### Crystals that contain oxygen and their formation energy, mean nearest-neighbour distance and density

The formation energy, mean nearest-neighbour distance and density given below for 12 crystals that contain oxygen were obtained from SevenNet-0 calculations performed with SevenNet. Unlike the other columns, the mean atomic mass is obtained from the formula alone and not from the calculations.

| crystal | formation energy (eV/atom) | mean nearest-neighbour distance (Å) | density (g/cm³) | mean atomic mass (u) |
|---|---|---|---|---|
| Ba3SrZr2Pb2O12 (I4mm) | −2.483 | 2.29 | 6.8 | 64.4 |
| BaSrZrNbO6 (Pmmm) | −2.999 | 2.24 | 5.8 | 50.5 |
| Y3ScO6 (P3m1) | −3.482 | 2.23 | 5.1 | 40.8 |
| Sr3ZrSn2O9 (P-3m1) | −2.575 | 2.23 | 5.7 | 49.0 |
| HfSn3O6 (P4/mmm) | −1.891 | 2.22 | 7.4 | 63.1 |
| NbPb2O4 (I4/mmm) | −1.684 | 2.16 | 8.7 | 81.6 |
| Sc3GaO6 (R3) | −3.124 | 2.03 | 4.4 | 30.1 |
| Al2O3 (R-3) | −2.985 | 1.86 | 3.7 | 20.4 |
| ZnSiO3 (R32) | −2.047 | 1.85 | 5.1 | 28.3 |
| HfSi2SnO8 (Immm) | −2.491 | 1.85 | 6.5 | 40.1 |
| La2SiGeO7 (Cm) | −2.924 | 1.82 | 4.7 | 44.6 |
| Si2CO6 (C222) | −2.138 | 1.49 | 2.6 | 18.2 |

The values of density span the interval between 2.6 g/cm³, for Si2CO6, and 8.7 g/cm³, for NbPb2O4. On the whole, the mean atomic mass tends to be higher where the density is higher. The trend does not hold for HfSi2SnO8 and Sr3ZrSn2O9. The density is higher for HfSi2SnO8 (6.5 g/cm³) than for Sr3ZrSn2O9 (5.7 g/cm³), but the mean atomic mass of HfSi2SnO8, 40.1 u, is lower than the 49.0 u of Sr3ZrSn2O9. The lower density of Sr3ZrSn2O9 relative to HfSi2SnO8, despite its heavier atoms, follows from its larger volume per atom, 14.207 Å³ compared with 10.236 Å³. Since density is mean atomic mass over volume per atom, the extra volume more than offsets the additional mass.